# Values of formation energy and volume per atom in crystals of space group Cmcm

For 15 crystals of space group Cmcm, the formation energy and volume per atom given below were calculated with PBE using VASP.

| crystal | formation energy (eV/atom) | volume per atom (Å³) |
|---|---|---|
| Mn3FeC3 | 0.39 | 8.4 |
| V2AgB2 | -0.22 | 10.9 |
| CdSO4 | -1.37 | 13.9 |
| ErCr5Si3 | -0.25 | 14.3 |
| Tm2Al9Fe3 | -0.41 | 15.8 |
| Dy2Ga9Ni3 | -0.49 | 16.2 |
| CaGa3Co2 | -0.37 | 16.5 |
| Dy3Co2Si3 | -0.74 | 18.1 |
| Dy3Ni2Si3 | -0.82 | 18.2 |
| Ca4Mn4P3 | -0.45 | 19.1 |
| SrBiClO2 | -2.03 | 20.9 |
| LaIn4Co | -0.32 | 23.4 |
| Ba4Mg3Fe2As6 | -0.68 | 26.4 |
| NaHg | -0.26 | 26.5 |
| Rb2CoAs2 | -0.28 | 30.3 |

The formation energy is highest for Mn3FeC3, with 0.39 eV/atom, and lowest for SrBiClO2, with -2.03 eV/atom. No consistent trend connects the formation energy with the volume per atom in this table.